This table gives calculated density, volume per atom and band gap for 10 crystals that contain oxygen. The method is PBE, and the program is SIESTA. The mean atomic mass is not a calculated result. It follows directly from the formula.

```
crystal     structure  density (g/cm³)  volume per atom (Å³)  band gap (eV)  mean atomic mass (u)
MgSiO3           C2/m              3.2                  10.4          4.236                 20.08
Ti2ZnNiO6          R3              5.0                  10.4          1.295                 31.58
La2ScTiO6        I4/m              6.0                  13.0          0.000                 46.66
Ba2TiNbO6      P4/mmm              6.2                  13.6          0.000                 51.14
In3Ag5O4         C2/m              6.4                  20.5          0.000                 78.98
NiO         rock salt              6.6                   9.4          0.000                 37.35
Ba3Ti2TaO9     P4/mmm              6.9                  13.4          0.000                 55.51
Nb2WMoO8         Cmm2              7.0                  11.7          0.000                 49.47
WMoO4            Cmmm              8.5                  11.2          0.000                 57.30
Au2O3            Fdd2             10.6                  13.9          0.676                 88.39
```

The volume per atom ranges from 9.4 Å³ for NiO to 20.5 Å³ for In3Ag5O4. In general, the mean atomic mass is higher where the volume per atom is larger, though not in every case. La2ScTiO6 and WMoO4 go against the tendency. With 13.0 Å³ against 11.2 Å³, the volume per atom of La2ScTiO6 is larger, while its mean atomic mass, 46.66 u, is lower than that of WMoO4, 57.30 u.

Compared with measured band gaps, those from PBE are usually too small. PBE usually gives volumes slightly larger than measured, and so densities slightly too low.